Calculated effective hole mass and density for crystals of three elements

Calculations with RPBE in VASP 6.6.1 gave the effective hole mass and density for 10 crystals of three elements, which are tabulated below.

```
crystal          hole mass (mₑ)  density (g/cm³)
Al2SeS (Pmn2_1)           0.781             2.59
Al4AsP3 (P-43m)           0.315             2.61
Al5InP6 (P31m)            0.399             2.73
Al4As3P (Pm)              0.309             3.24
SnC2O6 (C222)             2.614             3.50
ZrSiC2 (P3m1)             0.788             4.35
GaAlN2 (P3m1)             0.648             4.54
Sc5InN6 (P2/m)            0.443             4.86
LuTaO4 (P-4m2)            1.587            10.02
Ta3NbN4 (C2)              0.178            12.94
```

The effective hole mass and the density did not follow each other in any evident way. The calculations placed SnC2O6 at the top of the range in effective hole mass, with 2.614 mₑ, and Ta3NbN4 at the bottom, with 0.178 mₑ. A mean effective hole mass of 0.341 mₑ was found for the 3 crystals that contain phosphorus, and one of 1.006 mₑ for the rest.